Table of maximum zone-centre phonon frequency without LO shift, density and minimum optical phonon frequency for crystals that contain gold

Using the unnamed code at the PBEsol level, we calculated the maximum zone-centre phonon frequency without LO shift, density and minimum optical phonon frequency of 8 crystals that contain gold. The results are tabulated below.

```
crystal,structure,"max. phonon at Γ, no LO shift (cm⁻¹)",density (g/cm³),min. optical phonon at Γ (cm⁻¹)
Au3Pt,Cu3Au type,163.39,19.8,96.0
InAu2,I4/mmm,151.47,15.0,83.2
CuAuPd4Sn2,Pmmm,201.18,12.1,55.5
AuSn,NiAs type,162.17,11.6,53.4
AlInAu6,P4/mmm,196.85,16.0,41.7
BaAu5,P6/mmm,148.30,13.9,29.8
LaAuO3,R-3c,532.19,9.4,-158.9
Ti2AlAuO6,P4/mmm,893.02,6.3,-354.9
```

Crystals with a higher density generally have a higher minimum optical phonon frequency as well, although the trend is not without exceptions. For AlInAu6 and CuAuPd4Sn2 the pattern is reversed: AlInAu6 has the higher density (16.0 g/cm³ vs 12.1 g/cm³) but the lower minimum optical phonon frequency (41.7 cm⁻¹ vs 55.5 cm⁻¹). Au3Pt tops the table for density with 19.8 g/cm³, while Ti2AlAuO6 comes last with 6.3 g/cm³. In the table of phonon frequencies, negative entries stand for imaginary frequencies. Any such entry means that the structure is not stable as given.